The table lists the maximum zone-centre phonon frequency without LO shift, longitudinal speed of sound and shear modulus of 15 crystals of two elements, as calculated with PET-MAD-S 1.6 in UPET 0.3.1.

```
crystal               max. phonon at Γ, no LO shift (cm⁻¹)  longitudinal speed of sound (km/s)  shear modulus (GPa)
HfO2 (rutile)                                        799.0                               6.293               108.71
NbC (zinc blende)                                    597.3                               6.866                66.95
Si9Ge (Cm)                                           505.3                               7.725                54.36
TaSi (Cmmm)                                          397.1                               5.096                88.70
Al2Sn (CdI2 type)                                    295.2                               3.854                 6.09
NaPd2 (P6_3/mmc)                                     283.3                               4.239                35.59
Mg2Si (antifluorite)                                 283.0                               7.951                49.34
RhRu3 (P-6m2)                                        239.7                               6.030               138.97
CuSn (NiAs type)                                     224.1                               3.237                 6.34
InPd2 (P6_3/mmc)                                     200.6                               3.984                31.43
CuTe (zinc blende)                                   191.3                               3.619                14.71
ZnTe (P6_422)                                        188.7                               3.909                30.53
In4Cu (Ccce)                                         182.0                               2.784                13.81
HfIr3 (Cu3Au type)                                   176.7                               4.902               179.96
Ta5W3 (P2/m)                                         157.4                               3.722                55.63
```

Where the longitudinal speed of sound is higher, the shear modulus is usually higher too. One exception is given by Mg2Si and HfIr3, with values of longitudinal speed of sound of 7.951 km/s and 4.902 km/s and values of shear modulus of 49.34 GPa and 179.96 GPa. Here the crystal with the higher longitudinal speed of sound, Mg2Si, has the lower shear modulus. At the top of the range in longitudinal speed of sound stands Mg2Si with 7.951 km/s. At the bottom stands In4Cu with 2.784 km/s.